### Lattice parameter b, longitudinal speed of sound and density of crystals of space group Cmcm that contain carbon

The table below covers 8 crystals of space group Cmcm that contain carbon and gives the lattice parameter b, longitudinal speed of sound and density of each. PET-OMat-S calculations in UPET supply every value.

| crystal | b (Å) | longitudinal speed of sound (km/s) | density (g/cm³) |
|---|---|---|---|
| Si3C | 9.988 | 9.279 | 2.66 |
| Ti3CN2 | 12.858 | 9.746 | 5.19 |
| TiV2C | 8.795 | 7.778 | 5.78 |
| ZrV2C | 9.342 | 7.134 | 6.58 |
| NbV2C | 8.925 | 7.767 | 7.13 |
| ScRe2SiC | 10.837 | 5.326 | 10.07 |
| YRe2GeC | 10.846 | 4.969 | 11.12 |
| Hf3CN2 | 13.748 | 5.912 | 13.31 |

YRe2GeC shows the lowest longitudinal speed of sound (4.969 km/s), while Ti3CN2 shows the highest (9.746 km/s). The longitudinal speed of sound and the density tend to move in opposite directions: a higher longitudinal speed of sound usually comes with a lower density. Ti3CN2 breaks the pattern relative to Si3C. Its longitudinal speed of sound is higher (9.746 km/s against 9.279 km/s), while its density is higher (5.19 g/cm³ against 2.66 g/cm³).